# Crystals of three elements: density of states near the Fermi level and degree of spin polarisation near the Fermi level

We calculated density of states near the Fermi level and degree of spin polarisation near the Fermi level for 17 crystals of three elements. All values come from PBEsol calculations carried out in VASP 6.6.1.

| crystal | structure | DOS within 0.2 eV of the Fermi level (states/eV per atom) | degree of spin polarisation (%) |
|---|---|---|---|
| LiTbPb | half-Heusler | 3.79 | 96 |
| SmRuSi | P4/nmm | 3.72 | 91 |
| FeNi2Pt | P2/m | 1.06 | 63 |
| AlCu2Mo | F-43m | 0.96 | 14 |
| Li3IrN | Pm-3m | 0.85 | 53 |
| CaHfFe4 | F-43m | 0.79 | 19 |
| Fe2Co3Au3 | P4mm | 0.78 | 59 |
| Fe3NiO4 | Pmmm | 0.75 | 81 |
| AlFe3B | Pm-3m | 0.73 | 67 |
| TiClF | P6_3/mmc | 0.70 | 54 |
| FeNiB2 | I-4m2 | 0.60 | 52 |
| Mn3W3B4 | Amm2 | 0.55 | 14 |
| LaCoAs3 | C2/m | 0.54 | 18 |
| GaFe2Co3 | P4/mmm | 0.53 | 33 |
| Zr3CrN4 | Pm-3m | 0.35 | 9 |
| In2NiCl4 | I4/mmm | 0.25 | 15 |
| GdAgGe | P-62m | 0.16 | 4 |

Among these crystals, LiTbPb has the highest density of states near the Fermi level, 3.79 states/eV per atom, and GdAgGe has the lowest, 0.16 states/eV per atom. Crystals with a higher density of states near the Fermi level tend to have a higher degree of spin polarisation near the Fermi level as well, though not in every case. The comparison of AlCu2Mo with TiClF runs against the tendency: the density of states near the Fermi level of AlCu2Mo is higher (0.96 states/eV per atom against 0.70 states/eV per atom), whereas its degree of spin polarisation near the Fermi level is lower (14 % against 54 %).